rev-vdW-DF2 calculations in CP2K supplied the formation energy and mean nearest-neighbour distance of the 12 crystals that contain tungsten in the following table.

| crystal | formation energy (eV/atom) | mean nearest-neighbour distance (Å) |
|---|---|---|
| ReW3Se6S2 (P3m1) | −0.5298 | 2.51 |
| AlW (Cmmm) | 0.0440 | 2.69 |
| NbWSe4 (P-6m2) | −0.6762 | 2.59 |
| TiTaW2 (Cmm2) | 0.0043 | 2.73 |
| Ta2NbWMo2C3N3 (Cm) | −0.6947 | 2.17 |
| ReWTeS3 (P3m1) | −0.4066 | 2.47 |
| WAsBr (P-6m2) | 0.1809 | 2.65 |
| W4Se5S3 (P3m1) | −0.7064 | 2.49 |
| W2Te3S (Pm) | −0.1824 | 2.63 |
| WSnTe4 (P3m1) | 0.1592 | 2.91 |
| HfTiW2Si4 (Pmm2) | −0.2046 | 2.59 |
| W3SnS8 (Imm2) | −0.6665 | 2.44 |

The formation energy and the mean nearest-neighbour distance broadly go together: crystals whose formation energy is higher mostly have a larger mean nearest-neighbour distance. The tendency fails for ReWTeS3 relative to NbWSe4: the formation energy is higher for ReWTeS3 (−0.4066 eV/atom, as against −0.6762 eV/atom), whereas the mean nearest-neighbour distance is smaller (2.47 Å, as against 2.59 Å). Of the crystals in the table, WAsBr has the highest formation energy, at 0.1809 eV/atom, and W4Se5S3 the lowest, at −0.7064 eV/atom. Dividing the table by whether the crystals contain selenium gives a mean formation energy of −0.6375 eV/atom for the 3 that do and −0.1963 eV/atom for those that do not.